### Calculated values of maximum gap near the Fermi level and substitution energy for bismuth-doped crystals that contain sulfur

The table below lists the maximum gap near the Fermi level and substitution energy of 8 bismuth-doped crystals that contain sulfur. I calculated all values with r2SCAN+rVV10 in the unnamed code.

```
crystal     crystal structure                      defect  max. gap near the Fermi level (eV)  substitution energy (eV)
GeSb4Te6S               P-3m1  Bi-doped, cell of 36 atoms                                 0.3                    −0.294
GeSb2Te3S                 R3m  Bi-doped, cell of 28 atoms                                 0.3                     0.211
Ge3SnSe3S                  Pm  Bi-doped, cell of 32 atoms                                 0.8                     0.590
Ge4TeSeS2                  Pm  Bi-doped, cell of 32 atoms                                 0.3                     1.085
SnPb5Te4S2                 Pm  Bi-doped, cell of 24 atoms                                 0.4                     1.198
PdGeS3                   C2/m  Bi-doped, cell of 30 atoms                                 0.5                     1.696
CuInS2                  I-42d  Bi-doped, cell of 32 atoms                                 0.6                     1.774
ZnS                       R3m  Bi-doped, cell of 30 atoms                                 1.3                     3.422
```

The substitution energy ranges from −0.294 eV for Bi-doped GeSb4Te6S to 3.422 eV for Bi-doped ZnS. A larger maximum gap near the Fermi level usually goes with a higher substitution energy here. The tendency does not hold for Bi-doped Ge3SnSe3S and Bi-doped SnPb5Te4S2. The maximum gap near the Fermi level of Bi-doped Ge3SnSe3S is 0.8 eV and that of Bi-doped SnPb5Te4S2 is 0.4 eV, but the substitution energy of Bi-doped Ge3SnSe3S, 0.590 eV, is lower than the 1.198 eV of Bi-doped SnPb5Te4S2. Averaged over the 5 crystals that contain germanium, the substitution energy is 0.658 eV, compared with 2.131 eV for the remaining crystals. The defects are neutral, and their energies are for atoms exchanged with the pure elements.